Crystals of four elements: minimum direct gap, Poisson's ratio and Young's modulus

For 11 crystals of four elements, we calculated the minimum direct gap, Poisson's ratio and Young's modulus. The calculations used PBE and were carried out in VASP.

```json
[
  {"crystal": "Cs2NaYF6", "structure": "Fm-3m", "minimum direct gap (eV)": 6.89, "Poisson's ratio": 0.2762, "Young's modulus (GPa)": 41.5},
  {"crystal": "Cs2NaInF6", "structure": "Fm-3m", "minimum direct gap (eV)": 5.28, "Poisson's ratio": 0.2779, "Young's modulus (GPa)": 43.1},
  {"crystal": "YGaH2O4", "structure": "Pm", "minimum direct gap (eV)": 3.27, "Poisson's ratio": 0.3408, "Young's modulus (GPa)": 110.2},
  {"crystal": "YAlGaN3", "structure": "Cm", "minimum direct gap (eV)": 2.57, "Poisson's ratio": 0.3116, "Young's modulus (GPa)": 175.0},
  {"crystal": "Sr3CaPtO6", "structure": "R-3c", "minimum direct gap (eV)": 2.30, "Poisson's ratio": 0.2699, "Young's modulus (GPa)": 139.4},
  {"crystal": "CsGeI2Cl", "structure": "Pmmm", "minimum direct gap (eV)": 2.01, "Poisson's ratio": 0.2814, "Young's modulus (GPa)": 23.5},
  {"crystal": "Zn2Cd2SeS3", "structure": "P3m1", "minimum direct gap (eV)": 1.08, "Poisson's ratio": 0.3312, "Young's modulus (GPa)": 57.7},
  {"crystal": "AlInCu2O4", "structure": "P2/m", "minimum direct gap (eV)": 1.03, "Poisson's ratio": 0.3328, "Young's modulus (GPa)": 141.5},
  {"crystal": "Li3LaSbP", "structure": "P3m1", "minimum direct gap (eV)": 0.99, "Poisson's ratio": 0.2168, "Young's modulus (GPa)": 80.5},
  {"crystal": "MgPbSeS", "structure": "Pmm2", "minimum direct gap (eV)": 0.46, "Poisson's ratio": 0.2663, "Young's modulus (GPa)": 52.2},
  {"crystal": "MgCd2HgSe4", "structure": "Pmm2", "minimum direct gap (eV)": 0.46, "Poisson's ratio": 0.3483, "Young's modulus (GPa)": 40.4}
]
```

Sorting the crystals by minimum direct gap does not sort them by Young's modulus in any recognisable way. Split the table in two. The 3 crystals that contain caesium average 4.73 eV in minimum direct gap, and the remaining ones average 1.52 eV.